## Calculated density and degree of spin polarisation near the Fermi level of crystals that contain iron

Using AM05 in SIESTA, the density and degree of spin polarisation near the Fermi level were calculated for 12 crystals that contain iron, and these values make up the table below.

```
crystal                density (g/cm³)  degree of spin polarisation (%)
Sr2FeMoSe6 (Fm-3m)                5.55                                4
Sr2FeWSe6 (Fm-3m)                 6.12                               13
Fe3Ni (Cu3Au type)                8.99                               28
Fe3Pt (Cu3Au type)               12.23                               38
Ba2NbFeO6 (P4/mmm)                6.53                               42
MnFe2 (Fmmm)                      8.65                               43
K2FeCuBr6 (P4/mmm)                4.07                               55
FeNi2 (Cmmm)                      9.03                               63
FeCo (CsCl type)                  8.72                               63
TiFeSb (half-Heusler)             7.35                               65
FeNi2 (cubic Laves)               8.61                               67
FeBr2 (rutile)                    4.97                              100
```

Knowing the degree of spin polarisation near the Fermi level of a crystal in this table does not give a clear indication of its density. Of all the crystals in the table, Fe3Pt has the highest density at 12.23 g/cm³, while K2FeCuBr6 has the lowest density at 4.07 g/cm³.